# Mean nearest-neighbour distance, formation energy and effective hole mass for a set of crystals that contain selenium

The table below lists the mean nearest-neighbour distance, formation energy and effective hole mass of 15 crystals that contain selenium, calculated with r2SCAN+D3(BJ) in GPAW.

\begin{tabular}{lrrr}
\hline
crystal & mean nearest-neighbour distance (Å) & formation energy (eV/atom) & hole mass (mₑ) \\
\hline
Na3BSe2S (Cc) & 2.30 & -1.0488 & 1.7 \\
Na6B2Se5S (P1) & 2.34 & -1.0119 & 1.5 \\
AlSe (C2/m) & 2.45 & -0.7558 & 0.5 \\
GaSe (P-6m2) & 2.45 & -0.6876 & 0.3 \\
Al7GaTe3Se3S2 (Pm) & 2.46 & -0.6843 & 0.3 \\
Al2Ga6TeSe7 (P3m1) & 2.46 & -0.6770 & 0.3 \\
Ga2In2Se3S (P3m1) & 2.52 & -0.6745 & 0.4 \\
GaInSe2 (P3m1) & 2.55 & -0.6570 & 0.3 \\
Ga4TeSeS2 (Cm) & 2.43 & -0.6530 & 0.4 \\
Ga2TeSe (P-3m1) & 2.50 & -0.5284 & 0.3 \\
Ga2TeSe (P-6m2) & 2.50 & -0.5282 & 0.2 \\
Ga2TeSe (P6\_3mc) & 2.50 & -0.5276 & 0.3 \\
SnSe2 (CdI2 type) & 2.71 & -0.4453 & 0.9 \\
BiSbTeSe2 (R3m) & 2.90 & -0.2649 & 0.3 \\
HgSnSe2 (R3m) & 2.68 & -0.2162 & 0.3 \\
\hline
\end{tabular}

Where the formation energy is higher, the mean nearest-neighbour distance is mostly larger as well. Ga4TeSeS2 goes against this trend. Its formation energy is higher than that of Al7GaTe3Se3S2, −0.6530 eV/atom against −0.6843 eV/atom. Yet its mean nearest-neighbour distance is smaller, 2.43 Å against 2.46 Å. The mean nearest-neighbour distance ranges from 2.30 Å for Na3BSe2S to 2.90 Å for BiSbTeSe2.